This table contains 10 crystals of three elements with their formation energy and volume per atom, calculated with SevenNet-l3i5 in SevenNet. Mean atomic masses are obtained from the formulas and are independent of the calculations.

| crystal | structure | mean atomic mass (u) | formation energy (eV/atom) | volume per atom (Å³) |
|---|---|---|---|---|
| In4Sb3N | P-43m | 104.8 | 0.116 | 30.86 |
| BaCu2As2 | I4/mmm | 82.9 | -0.522 | 20.96 |
| FeSbAs | Pmn2_1 | 84.2 | -0.155 | 17.67 |
| FePd6Pt | P4/mmm | 111.2 | -0.009 | 15.01 |
| SrSnO3 | I4/mcm | 50.9 | -2.209 | 13.77 |
| MgCd3O4 | Pm-3m | 53.2 | -1.345 | 12.91 |
| Mg3CdF8 | Amm2 | 28.1 | -3.212 | 12.49 |
| MoSiC2 | P6_3mc | 37.0 | 0.198 | 11.54 |
| Zr2TiN3 | P-3m1 | 45.4 | -1.689 | 11.40 |
| Sc2AlN3 | I4/mmm | 26.5 | -1.604 | 10.66 |

A larger volume per atom mostly goes with a higher mean atomic mass. The tendency does not hold for BaCu2As2 compared with FePd6Pt. Although BaCu2As2 has the larger volume per atom (20.96 Å³, against 15.01 Å³ for FePd6Pt), its mean atomic mass of 82.9 u is lower than the 111.2 u of FePd6Pt. Volume per atom ranges from 10.66 Å³ for Sc2AlN3 to 30.86 Å³ for In4Sb3N.